Calculations with MACE-MPA-0 in MACE provide the elastic constant C33, shear modulus and elastic constant C13 of 10 crystals of space group I4/mmm, which are given in the table below.

```json
[
  {"crystal": "Nb2VCN2", "C33 (GPa)": 334, "shear modulus (GPa)": 95.7, "C13 (GPa)": 185.5},
  {"crystal": "Nb2MoCN2", "C33 (GPa)": 323, "shear modulus (GPa)": 81.1, "C13 (GPa)": 170.9},
  {"crystal": "NiCuIr2", "C33 (GPa)": 288, "shear modulus (GPa)": 96.6, "C13 (GPa)": 215.3},
  {"crystal": "Co4Rh", "C33 (GPa)": 276, "shear modulus (GPa)": 103.7, "C13 (GPa)": 180.7},
  {"crystal": "ZrTi2Si2", "C33 (GPa)": 270, "shear modulus (GPa)": 42.5, "C13 (GPa)": 93.8},
  {"crystal": "Ta3Cu4", "C33 (GPa)": 202, "shear modulus (GPa)": 47.1, "C13 (GPa)": 137.2},
  {"crystal": "Mn2Al", "C33 (GPa)": 187, "shear modulus (GPa)": 84.9, "C13 (GPa)": 126.6},
  {"crystal": "FeCo2Pd2", "C33 (GPa)": 173, "shear modulus (GPa)": 52.9, "C13 (GPa)": 146.8},
  {"crystal": "Si", "C33 (GPa)": 169, "shear modulus (GPa)": 32.8, "C13 (GPa)": 52.8},
  {"crystal": "Mg3H2Cl4", "C33 (GPa)": 76, "shear modulus (GPa)": 14.9, "C13 (GPa)": 2.9}
]
```

As the elastic constant C13 increases, the elastic constant C33 mostly increases too. FeCo2Pd2 and ZrTi2Si2 form an exception: with elastic constant C13 values of 146.8 GPa and 93.8 GPa, the elastic constant C33 of FeCo2Pd2 (173 GPa) is lower than that of ZrTi2Si2 (270 GPa).